The table below lists the bulk modulus, shear modulus and density of states near the Fermi level of 7 elemental crystals, calculated with PBE+D3(BJ) in CP2K 2026.2.

```
crystal       bulk modulus (GPa)  shear modulus (GPa)  DOS within 0.2 eV of the Fermi level (states/eV per atom)
Ge (diamond)               60.56                46.23                                                      0.020
Ag (fcc)                  113.96                37.49                                                      0.263
Sb (bcc)                   65.92                25.44                                                      0.598
Sn (diamond)               37.43                21.74                                                      0.063
Sn (I4/mmm)                50.37                11.29                                                      0.549
Sn (fcc)                   51.11                 6.85                                                      0.530
Na (bcc)                    8.71                 3.34                                                      0.438
```

Ge has the highest shear modulus, 46.23 GPa, and Na the lowest, 3.34 GPa. There is a clear tendency in the table. Crystals whose shear modulus is higher usually have a bulk modulus that is higher. Not every pair follows this. For Sn (diamond) and Sn (fcc) the shear modulus is 21.74 GPa and 6.85 GPa, and the bulk modulus is 37.43 GPa and 51.11 GPa, so Sn (diamond) has the higher shear modulus but the lower bulk modulus. Take the 3 crystals that contain tin. Their mean shear modulus is 13.29 GPa, against 28.12 GPa for the others.